Calculated density of states near the Fermi level, formation energy and volume per atom of crystals that contain nickel

We calculated the density of states near the Fermi level, formation energy and volume per atom of 12 crystals that contain nickel with HSE06. The calculations were run in the unnamed plane-wave code. The results are in the table.

| crystal | structure | DOS within 0.2 eV of the Fermi level (states/eV per atom) | formation energy (eV/atom) | volume per atom (Å³) |
|---|---|---|---|---|
| Sr2NiCuAs2 | P-6m2 | 0.20 | -0.8890 | 22.046 |
| InNi4Sn2Sb | I4/mmm | 0.49 | 0.0686 | 17.619 |
| NiAuPd4Sn2 | Pmmm | 0.29 | -0.4763 | 15.808 |
| ZrNiSi2 | Pmn2_1 | 0.20 | -0.6902 | 14.181 |
| Al3NiCuRh | Amm2 | 0.26 | -0.5977 | 13.148 |
| Al3NiRu2 | P4/mmm | 0.30 | -0.8500 | 12.773 |
| Fe7Ni | Fm-3m | 0.59 | 0.0317 | 12.501 |
| Al4CoNi2Cu | Pmmm | 0.30 | -0.5086 | 11.928 |
| CoNi | CsCl type | 0.64 | -0.0462 | 11.492 |
| FeNi3 | Cu3Au type | 0.17 | -0.2525 | 11.261 |
| Ni8W | I4/mmm | 0.55 | 0.1385 | 10.917 |
| CrNi4 | I4/m | 0.65 | 0.4477 | 10.433 |

In the table, the density of states near the Fermi level ranges from 0.17 states/eV per atom for FeNi3 to 0.65 states/eV per atom for CrNi4. So CrNi4 has the highest density of states near the Fermi level and FeNi3 the lowest density of states near the Fermi level. The formation energy and the density of states near the Fermi level tend to rise together. A crystal with a higher formation energy usually has a higher density of states near the Fermi level too. An exception is FeNi3. Its formation energy is higher than that of Al3NiRu2, at -0.2525 eV/atom against -0.8500 eV/atom. Its density of states near the Fermi level is lower, though, at 0.17 states/eV per atom against 0.30 states/eV per atom. Taking only the 3 crystals that contain copper, the mean density of states near the Fermi level is 0.25 states/eV per atom. Taking all the others, it is 0.43 states/eV per atom.